## Table of substitution energy, change in volume per atom and density of states near the Fermi level for a set of fluorine-doped crystals that contain oxygen

This report covers 8 fluorine-doped crystals that contain oxygen. Their substitution energy, change in volume per atom and density of states near the Fermi level were obtained from PBE calculations carried out in the unnamed code and are given in the following table.

```
crystal     crystal structure                     defect  substitution energy (eV)  change in volume (%)  DOS within 0.4 eV of the Fermi level (states/eV per atom)
SrCa2Cu3O6               Cmmm  F-doped, cell of 24 atoms                     −1.39                   1.3                                                      0.187
Hf3O                     R-3c  F-doped, cell of 32 atoms                      2.21                   0.7                                                      0.498
CuO                  P4_2/mmc  F-doped, cell of 32 atoms                     −0.52                   1.2                                                      0.612
Ti4O5                    I4/m  F-doped, cell of 36 atoms                      1.37                   1.1                                                      0.443
TaWO4                 P-42_1m  F-doped, cell of 24 atoms                      0.24                   1.1                                                      0.341
LiInO                  P4/mmm  F-doped, cell of 24 atoms                     −2.05                   1.5                                                      0.148
Ba2ZrNbO6              P4/mmm  F-doped, cell of 40 atoms                      0.64                   0.7                                                      0.237
Ba3Ti2TaO9              P-3m1  F-doped, cell of 30 atoms                     −0.06                   1.0                                                      0.268
```

Crystals with a larger change in volume per atom tend to have a lower substitution energy, although the relation is not strict. One departure from the trend concerns F-doped Ti4O5 and F-doped Ba3Ti2TaO9. With a change in volume per atom of 1.1 %, F-doped Ti4O5 lies above F-doped Ba3Ti2TaO9 at 1.0 %, but its substitution energy, 1.37 eV, is higher than that of F-doped Ba3Ti2TaO9, −0.06 eV. Each defect is taken to be neutral, and its energy refers to exchange of atoms with the pure elements.